**Density and mean nearest-neighbour distance of crystals of three elements: calculated values**

We calculated the density and mean nearest-neighbour distance of 12 crystals of three elements with PBE, running VASP, and the values are set out in the table below.

```
crystal    structure  density (g/cm³)  mean nearest-neighbour distance (Å)
Re2MoO9         Cmmm              5.6                                1.896
TaFeO4        P2_1/c              7.3                                1.996
YZrB4           Immm              5.6                                2.114
HfTiO4        P4/mmm              7.9                                2.136
Cs2PdC2        P-3m1              4.3                                2.260
NiRu3Si8       Pm-3m              5.5                                2.361
TaSiGe2         P3m1              6.3                                2.456
Zr4Ni7Ge6      Im-3m              8.0                                2.552
TaAlFe2      Heusler             10.3                                2.557
NbV2Si6         C2/m              5.0                                2.588
V3Al2Mo3        Pmm2              7.0                                2.615
MgCd3S4        Pm-3m              5.0                                2.723
```

- Among the crystals of the table, MgCd3S4 had the largest mean nearest-neighbour distance, at 2.723 Å, and Re2MoO9 the smallest, at 1.896 Å.
- The density and the mean nearest-neighbour distance did not show any clear connection here.
- Although Re2MoO9 and NiRu3Si8 hardly differed in density (5.6 g/cm³ against 5.5 g/cm³), they differed clearly in mean nearest-neighbour distance, which was 1.896 Å for Re2MoO9 and 2.361 Å for NiRu3Si8.